Young's modulus and bulk modulus for a set of crystals that contain tin

The following table gives the calculated Young's modulus and bulk modulus for each of 16 crystals that contain tin. All values were obtained with PET-MAD-S 1.6+D3(BJ) in UPET 0.3.1.

\begin{tabular}{lrr}
\hline
crystal & Young's modulus (GPa) & bulk modulus (GPa) \\
\hline
HfSiSn2O8 (Cmmm) & 312 & 233.0 \\
SiSnC2 (R3m) & 294 & 175.6 \\
Zr2TiSnN4Cl4 (Fmm2) & 68 & 46.8 \\
PtSnSe2S2 (C2/m) & 62 & 41.6 \\
Nb2Sn3S10 (C2/m) & 59 & 34.6 \\
Zr4Hf3SnS16 (C2/m) & 58 & 36.5 \\
Hf2TiSnS8 (Cm) & 57 & 36.5 \\
TiSn2Se2S4 (P-3m1) & 57 & 37.9 \\
HfSn3SeS7 (P3m1) & 53 & 36.6 \\
Ge2SnSe3S3 (P31m) & 50 & 41.9 \\
Sn2Se3S (P3m1) & 50 & 37.1 \\
GeSn2Se3S3 (P31m) & 47 & 36.4 \\
ZnSnSe2 (R3m) & 45 & 29.9 \\
Cs2SnF6 (Fm-3m) & 42 & 19.0 \\
MgSn2Br6 (P-31m) & 32 & 32.8 \\
HfSnI8 (P2) & 20 & 12.8 \\
\hline
\end{tabular}

In most cases, the crystals whose bulk modulus is higher are also those whose Young's modulus is higher. One exception is Ge2SnSe3S3. Its bulk modulus of 41.9 GPa exceeds the 34.6 GPa of Nb2Sn3S10, while its Young's modulus, at 50 GPa, is lower than that of Nb2Sn3S10, at 59 GPa. The bulk modulus is highest for HfSiSn2O8, which reaches 233.0 GPa, and lowest for HfSnI8, which has 12.8 GPa.